# Computed Fermi velocity, lattice parameter a and density of states near the Fermi level for crystals with the zinc-blende structure

The 11 crystals with the zinc-blende structure in the table below were treated with PBE in VASP, and their calculated Fermi velocity, lattice parameter a and density of states near the Fermi level are listed.

```
crystal  mean Fermi velocity (×10⁵ m/s)   a (Å)  DOS within 0.2 eV of the Fermi level (states/eV per atom)
TiS                                 2.5  5.4627                                                        1.4
PdSe                                6.0  5.7014                                                        0.9
MoP                                 2.6  5.4176                                                        0.9
NiSb                                6.6  5.7077                                                        0.9
InSi                                6.6  6.1030                                                        0.7
InS                                 4.6  6.3145                                                        0.6
CoSi                                5.6  5.0862                                                        0.5
PtSi                                9.5  5.4289                                                        0.4
RhGe                                8.1  5.5104                                                        0.4
TaC                                 6.9  4.8329                                                        0.4
SnPb                                7.8  6.8638                                                        0.2
```

Within this set, the Fermi velocity does not vary with the lattice parameter a in any systematic way. SnPb shows the largest lattice parameter a (6.8638 Å) and TaC the smallest (4.8329 Å). With lattice parameters a of 5.4627 Å and 5.5104 Å, TiS and RhGe are nearly matched, but the Fermi velocity of TiS is 2.5 ×10⁵ m/s and that of RhGe is 8.1 ×10⁵ m/s.